# Crystals of space group Pm, calculated bulk modulus, mean nearest-neighbour distance, minimum optical phonon frequency and Poisson's ratio

For 16 crystals of space group Pm, the bulk modulus, mean nearest-neighbour distance, minimum optical phonon frequency and Poisson's ratio were calculated with SevenNet-0 in SevenNet. The values are given below.

<table>
<tr><th>crystal</th><th>bulk modulus (GPa)</th><th>mean nearest-neighbour distance (Å)</th><th>min. optical phonon at Γ (cm⁻¹)</th><th>Poisson's ratio</th></tr>
<tr><td>MnPb3Te2Se2</td><td>34</td><td>2.8545</td><td>21</td><td>0.308</td></tr>
<tr><td>In8As5P3</td><td>47</td><td>2.6100</td><td>46</td><td>0.311</td></tr>
<tr><td>NiPtRu2Si4</td><td>161</td><td>2.4172</td><td>80</td><td>0.351</td></tr>
<tr><td>Mg3Zn4CdO8</td><td>120</td><td>2.0049</td><td>90</td><td>0.353</td></tr>
<tr><td>Co3IrSi3Ge</td><td>190</td><td>2.3321</td><td>103</td><td>0.354</td></tr>
<tr><td>Mg3Zn2CdTe6</td><td>36</td><td>2.7542</td><td>32</td><td>0.354</td></tr>
<tr><td>Co2NiPtSi4</td><td>175</td><td>2.3055</td><td>97</td><td>0.359</td></tr>
<tr><td>HfCo2PdSi4</td><td>145</td><td>2.3766</td><td>77</td><td>0.363</td></tr>
<tr><td>Co2Ni2Si3Ge</td><td>172</td><td>2.3145</td><td>117</td><td>0.383</td></tr>
<tr><td>Ni6Pt2Si7Ge</td><td>152</td><td>2.3322</td><td>47</td><td>0.387</td></tr>
<tr><td>HfTiW2Si4</td><td>159</td><td>2.5509</td><td>71</td><td>0.387</td></tr>
<tr><td>Zr3WSi2Ge2</td><td>155</td><td>2.6159</td><td>68</td><td>0.392</td></tr>
<tr><td>Co2Ni3Pd3Ge8</td><td>130</td><td>2.4170</td><td>46</td><td>0.405</td></tr>
<tr><td>Ni2Pd2SiGe3</td><td>145</td><td>2.3878</td><td>67</td><td>0.414</td></tr>
<tr><td>Cu5PdSn2</td><td>119</td><td>2.6634</td><td>71</td><td>0.421</td></tr>
<tr><td>NiAg2Sn</td><td>77</td><td>2.6677</td><td>42</td><td>0.437</td></tr>
</table>

The minimum optical phonon frequency of Co2Ni2Si3Ge, 117 cm⁻¹, is the highest minimum optical phonon frequency in the table. At the other end stands MnPb3Te2Se2 with 21 cm⁻¹. A tendency is seen for the minimum optical phonon frequency to be higher in crystals whose bulk modulus is higher. Against the tendency, the minimum optical phonon frequency of Zr3WSi2Ge2 is lower than that of Mg3Zn4CdO8 (68 cm⁻¹ against 90 cm⁻¹), although Zr3WSi2Ge2 has the higher bulk modulus (155 GPa against 120 GPa). Averaged over the 9 crystals that contain silicon, the minimum optical phonon frequency is 81 cm⁻¹. Over the remaining crystals it is 50 cm⁻¹.

It is not shown by these calculations that all of the crystals can be made. Some exist only on paper.